For 7 crystals of space group I-43m, the table gives the formation energy, minimum optical phonon frequency and lattice parameter a as calculated in UPET at the PET-OMat-S level.

| crystal | formation energy (eV/atom) | min. optical phonon at Γ (cm⁻¹) | a (Å) |
|---|---|---|---|
| Na3NbS4 | -1.0821 | 51.1 | 7.210 |
| Na3TaS4 | -1.1252 | 48.0 | 7.217 |
| Na3PSe4 | -0.7582 | 61.1 | 7.381 |
| Na3NbSe4 | -0.9569 | 43.5 | 7.529 |
| Na3TaSe4 | -0.9759 | 46.1 | 7.541 |
| Na3SbSe4 | -0.7314 | 49.7 | 7.560 |
| Zn8Co5 | -0.0123 | 30.0 | 8.729 |

There is a tendency for the formation energy to be higher when the lattice parameter a is larger. The tendency does not hold for Na3TaSe4 and Na3PSe4. Although Na3TaSe4 has a larger lattice parameter a (7.541 Å against 7.381 Å), its formation energy of -0.9759 eV/atom is lower than the -0.7582 eV/atom of Na3PSe4. Zn8Co5 has the largest lattice parameter a in the table, 8.729 Å, and Na3NbS4 has the smallest lattice parameter a, 7.210 Å.